# Band gap and energy above the bulk in a set of sheets that contain antimony

Listed here are 17 sheets that contain antimony with their band gap and energy above the bulk, calculated at the rVV10 level using VASP.

```
crystal             form  band gap (eV)  energy above the bulk (J/m²)
GeSb2Te3Se      2 layers           0.00                         0.598
SbS2        single layer           1.30                         0.562
GaGeSbTe4   single layer           0.00                         0.515
Sb2Se3          2 layers           0.70                         0.509
GeSnSb4Te8      2 layers           0.00                         0.489
GeSb2Se4    single layer           0.00                         0.478
SbSe2       single layer           1.02                         0.461
ScSbSe3     single layer           1.15                         0.445
ScBiSb2Te6      2 layers           0.45                         0.442
ScGe2SbS5   single layer           0.95                         0.440
SnBiSbTe4       2 layers           0.42                         0.436
SnBiSbSe4       2 layers           0.32                         0.419
InGe2SbS5       2 layers           0.47                         0.416
InSbSe3         2 layers           0.43                         0.414
GeSnSb4Se8  single layer           0.41                         0.413
Mn2SbPSe6   single layer           0.00                         0.409
GeSbTe3     single layer           0.62                         0.393
```

GaGeSbTe4 and Sb2Se3 are almost alike in energy above the bulk, at 0.515 J/m² and 0.509 J/m², while their band gap differs clearly, being 0.00 eV for GaGeSbTe4 and 0.70 eV for Sb2Se3. The band gap does not follow the energy above the bulk in any evident way here. Crystals that contain sulfur, of which there are 3, average 0.91 eV in band gap, while the others average 0.39 eV.